Mean nearest-neighbour distance, formation energy, c-axis product of resistivity and mean free path and Drude plasma energy of crystals of two elements

Here we look at 6 crystals of two elements. Their mean nearest-neighbour distance, formation energy, c-axis product of resistivity and mean free path and Drude plasma energy were calculated with AM05, using SIESTA, and are given in the table.

```
crystal,structure,mean nearest-neighbour distance (Å),formation energy (eV/atom),c-axis product of resistivity and mean free path (×10⁻¹⁶ Ω m²),Drude plasma energy (eV)
WN,WC type,2.18,-0.391,4.79,8.54
MgAg,R-3m,2.90,-0.116,9.03,8.35
AgBi2,R-3m,3.05,0.154,12.17,8.34
AlCu,R-3m,2.59,-0.108,10.23,8.21
AlAg,R-3m,2.78,-0.075,11.98,8.07
NbP,WC type,2.52,-1.101,30.48,2.30
```

Crystals with a larger c-axis product of resistivity and mean free path mostly have a lower Drude plasma energy. AgBi2 and AlCu depart from this pattern. The c-axis product of resistivity and mean free path is larger for AgBi2 (12.17 ×10⁻¹⁶ Ω m²) than for AlCu (10.23 ×10⁻¹⁶ Ω m²), yet the Drude plasma energy of AgBi2, at 8.34 eV, is higher than the 8.21 eV found for AlCu. Of all the crystals in the table, NbP has the largest c-axis product of resistivity and mean free path (30.48 ×10⁻¹⁶ Ω m²) and WN the smallest (4.79 ×10⁻¹⁶ Ω m²).